All bulk modulus, Young's modulus, maximum zone-centre phonon frequency without LO shift and volume per atom values for the 8 crystals of space group C2/m that contain tungsten below were calculated in UPET at the PET-MAD-S 1.6 level.

| crystal | bulk modulus (GPa) | Young's modulus (GPa) | max. phonon at Γ, no LO shift (cm⁻¹) | volume per atom (Å³) |
|---|---|---|---|---|
| SrW2O6 | 112 | 129.1 | 767.91 | 13.975 |
| TaAl6W | 142 | 243.7 | 381.62 | 15.198 |
| ZrWSi4 | 142 | 237.3 | 373.44 | 15.071 |
| HfWSi4 | 149 | 261.1 | 361.28 | 14.723 |
| TiWSi4 | 157 | 311.2 | 389.23 | 13.577 |
| Nb2WMo2 | 163 | 190.4 | 209.78 | 16.673 |
| WMo6 | 182 | 258.2 | 215.11 | 15.853 |
| Ta2WMo2 | 184 | 206.6 | 200.15 | 16.586 |

Of all the crystals in the table, Nb2WMo2 shows the largest volume per atom (16.673 Å³) and TiWSi4 the smallest (13.577 Å³). There is a general tendency for the volume per atom to be smaller in crystals whose maximum zone-centre phonon frequency without LO shift is higher. The tendency does not hold for every pair. TaAl6W has the higher maximum zone-centre phonon frequency without LO shift (381.62 cm⁻¹ against 361.28 cm⁻¹ for HfWSi4), yet its volume per atom of 15.198 Å³ is larger than that of HfWSi4, at 14.723 Å³. Along the series TiWSi4 13.577 Å³, ZrWSi4 15.071 Å³, HfWSi4 14.723 Å³, the volume per atom does not change in one direction all the way. A mean volume per atom of 16.371 Å³ is found for the 3 crystals that contain molybdenum, against 14.509 Å³ for all other entries.